For 10 crystals that contain tungsten we ran LDA calculations in FLEUR MaX-R8.1. The table shows the resulting minimum direct gaps. Structure relaxation was done beforehand, using r2SCAN+rVV10. Unlike the other columns, the mean atomic mass is taken from the formula and not from the calculations.

| crystal | structure | mean atomic mass (u) | minimum direct gap (eV) |
|---|---|---|---|
| WMo3S8 | Pmm2 | 61 | 1.50 |
| WO2 | P6_3/mmc | 72 | 1.53 |
| WS2 | P6_3/mmc | 83 | 1.75 |
| WS2 | R3m | 83 | 1.83 |
| WMoTeSe3 | P-3m1 | 107 | 1.09 |
| WSe2 | P6_3/mmc | 114 | 1.47 |
| WMo3Te8 | Pmm2 | 124 | 0.88 |
| WMo3Te8 | Imm2 | 124 | 0.95 |
| WTe2 | P6_3/mmc | 146 | 0.96 |
| WTe2 | R3m | 146 | 1.06 |

On the whole, a larger minimum direct gap goes with a lower mean atomic mass in this table. Expect some exceptions. Not every pair follows this. For WS2 (R3m) the minimum direct gap is 1.83 eV and the mean atomic mass is 83 u. For WMo3S8 they are 1.50 eV and 61 u. So the larger minimum direct gap here comes with the higher mean atomic mass.